Calculated net spin moment per atom, mean nearest-neighbour distance and density of crystals that contain iron

For 7 crystals that contain iron we calculated the net spin moment per atom, mean nearest-neighbour distance and density with MS2, running GPAW, and the results are summarised below. Note on the columns: the mean atomic mass is taken from the formula, not calculated.

```
crystal             net moment per atom (μB)  mean nearest-neighbour distance (Å)  mean atomic mass (u)  density (g/cm³)
FePt (P4/mmm)                            1.7                                 2.67                125.46            15.33
FeW (CsCl type)                          0.9                                 2.59                119.84            14.90
Fe3Ge (Cu3Au type)                       1.6                                 2.55                 60.04             8.46
Fe2NiPt (P4/mmm)                         1.7                                 2.53                 91.37            12.28
FeNi (P4/mmm)                            1.7                                 2.50                 57.27             8.64
Fe2Co5Ni (P4/mmm)                        1.8                                 2.47                 58.13             8.75
BaFe2PbO6 (P4/mmm)                       0.7                                 2.10                 55.22             7.78
```

The mean atomic mass generally follows the mean nearest-neighbour distance: where one is larger, the other is usually higher. Compare Fe3Ge and Fe2NiPt: 2.55 Å against 2.53 Å for the mean nearest-neighbour distance, but 60.04 u against 91.37 u for the mean atomic mass, so the mean atomic mass of Fe3Ge is lower despite its larger mean nearest-neighbour distance.

The largest mean nearest-neighbour distance belongs to FePt (2.67 Å), the smallest mean nearest-neighbour distance to BaFe2PbO6 (2.10 Å). Fe3Ge and Fe2NiPt are close in mean nearest-neighbour distance, 2.55 Å against 2.53 Å, but not in mean atomic mass, 60.04 u against 91.37 u.